# Calculated maximum shift of a host atom and density of states near the Fermi level for point defects in crystals that contain aluminium

The maximum shift of a host atom and density of states near the Fermi level of 12 point defects in crystals that contain aluminium were computed in GPAW at the PBEsol level and are listed here.

```json
[
  {"crystal": "Al11Ga", "crystal structure": "Amm2", "defect": "Ga-on-Al antisite (site 8 of 8), cell of 36 atoms", "max. shift of a host atom (Å)": 0.01, "DOS within 0.4 eV of the Fermi level (states/eV per atom)": 0.385},
  {"crystal": "TiTaAl2", "crystal structure": "Pmmm", "defect": "Ta vacancy, cell of 31 atoms", "max. shift of a host atom (Å)": 0.03, "DOS within 0.4 eV of the Fermi level (states/eV per atom)": 0.683},
  {"crystal": "NbAl3", "crystal structure": "I4/mmm", "defect": "Al-on-Nb antisite, cell of 36 atoms", "max. shift of a host atom (Å)": 0.03, "DOS within 0.4 eV of the Fermi level (states/eV per atom)": 0.269},
  {"crystal": "Al8Cu3Ru", "crystal structure": "C222", "defect": "Ru-on-Cu antisite (site 1 of 3), cell of 36 atoms", "max. shift of a host atom (Å)": 0.05, "DOS within 0.4 eV of the Fermi level (states/eV per atom)": 0.405},
  {"crystal": "AlCo", "crystal structure": "CsCl type", "defect": "Co vacancy, cell of 31 atoms", "max. shift of a host atom (Å)": 0.06, "DOS within 0.4 eV of the Fermi level (states/eV per atom)": 0.454},
  {"crystal": "TiAl2Cu", "crystal structure": "P4/mmm", "defect": "Cu vacancy, cell of 31 atoms", "max. shift of a host atom (Å)": 0.07, "DOS within 0.4 eV of the Fermi level (states/eV per atom)": 0.497},
  {"crystal": "AlGaAu", "crystal structure": "R-3m", "defect": "Al vacancy, cell of 23 atoms", "max. shift of a host atom (Å)": 0.07, "DOS within 0.4 eV of the Fermi level (states/eV per atom)": 0.343},
  {"crystal": "MnAlGe", "crystal structure": "P4/nmm", "defect": "Mn-on-Al antisite, cell of 24 atoms", "max. shift of a host atom (Å)": 0.09, "DOS within 0.4 eV of the Fermi level (states/eV per atom)": 0.578},
  {"crystal": "ZnAl2", "crystal structure": "P-3m1", "defect": "Zn vacancy, cell of 23 atoms", "max. shift of a host atom (Å)": 0.09, "DOS within 0.4 eV of the Fermi level (states/eV per atom)": 0.388},
  {"crystal": "Sr2Al2GaGe", "crystal structure": "Pmm2", "defect": "Ge vacancy, cell of 23 atoms", "max. shift of a host atom (Å)": 0.15, "DOS within 0.4 eV of the Fermi level (states/eV per atom)": 0.516},
  {"crystal": "Ba3Al2Si2", "crystal structure": "Immm", "defect": "Al vacancy, cell of 34 atoms", "max. shift of a host atom (Å)": 0.25, "DOS within 0.4 eV of the Fermi level (states/eV per atom)": 0.561},
  {"crystal": "BaAl4", "crystal structure": "I4/mmm", "defect": "Al interstitial, cell of 26 atoms", "max. shift of a host atom (Å)": 2.25, "DOS within 0.4 eV of the Fermi level (states/eV per atom)": 0.360}
]
```

At 0.683 states/eV per atom, the density of states near the Fermi level of the Ta vacancy in TiTaAl2 is the highest in the set, and at 0.269 states/eV per atom, that of the Al-on-Nb antisite in NbAl3 is the lowest. The maximum shift of a host atom does not follow the density of states near the Fermi level in any clear way here.